## Table of density of states near the Fermi level and Fermi velocity for crystals of three elements

This entry gives the calculated density of states near the Fermi level and Fermi velocity for 10 crystals of three elements, obtained with LDA in GPAW. The crystal structures come from an earlier relaxation with a different method, PBEsol. Unlike the other columns, the mean atomic mass follows directly from the formula, not from the calculations.

| crystal | structure | DOS within 0.2 eV of the Fermi level (states/eV per atom) | mean atomic mass (u) | mean Fermi velocity (×10⁵ m/s) |
|---|---|---|---|---|
| GaFe2Co | Heusler | 1.15 | 60.1 | 2.3 |
| NiAg2Ru | Heusler | 0.75 | 93.9 | 2.6 |
| LiLu2Pt | Heusler | 0.71 | 138.0 | 3.2 |
| RuWC | R3m | 0.62 | 99.0 | 3.4 |
| BaHfZn2 | P4/mmm | 0.66 | 111.6 | 4.0 |
| GeSn2Pb | P3m1 | 0.21 | 129.3 | 4.1 |
| Al2NiRh | P4/mmm | 0.41 | 53.9 | 4.9 |
| HfNbSi2 | Pmmm | 0.55 | 81.9 | 5.3 |
| SiGeSn2 | Fmm2 | 0.37 | 84.5 | 9.3 |
| LiIn2Ag | F-43m | 0.27 | 86.1 | 11.0 |

As a rule, the Fermi velocity is lower where the density of states near the Fermi level is higher, with some exceptions. HfNbSi2 runs against this trend. Its density of states near the Fermi level is higher than that of GeSn2Pb (0.55 states/eV per atom against 0.21 states/eV per atom), yet its Fermi velocity is higher (5.3 ×10⁵ m/s against 4.1 ×10⁵ m/s). At 1.15 states/eV per atom, the density of states near the Fermi level of GaFe2Co is the highest in the table. The lowest density of states near the Fermi level belongs to GeSn2Pb, with 0.21 states/eV per atom.